For 8 crystals that contain silicon, the volume per atom and formation energy were calculated with LDA in Quantum ESPRESSO and collected in the table below. The mean atomic mass in the table was not a result of the calculations but followed from the formula.

| crystal | structure | mean atomic mass (u) | volume per atom (Å³) | formation energy (eV/atom) |
|---|---|---|---|---|
| RuSi | zinc blende | 64.6 | 17.8 | 0.37 |
| Ag4HgRh2Si | R3m | 108.2 | 15.3 | 0.00 |
| HfSiC2 | P6_3mc | 57.6 | 12.7 | -0.05 |
| SiC | R3m | 20.0 | 10.1 | -0.28 |
| MoSi2 | Fddd | 50.7 | 13.0 | -0.51 |
| HfSi2 | Fddd | 78.2 | 15.4 | -0.61 |
| Hf2SiGe3N8 | C2 | 51.1 | 11.0 | -0.98 |
| Si3SnO8 | Immm | 27.6 | 8.7 | -2.74 |

In most pairs of crystals, the one with the larger volume per atom also had the higher mean atomic mass. Not every pair followed it. RuSi had a larger volume per atom than Ag4HgRh2Si (17.8 Å³ against 15.3 Å³), but a mean atomic mass of 64.6 u, which was lower than the 108.2 u of Ag4HgRh2Si. RuSi came out with the largest volume per atom (17.8 Å³), while Si3SnO8 had the smallest (8.7 Å³).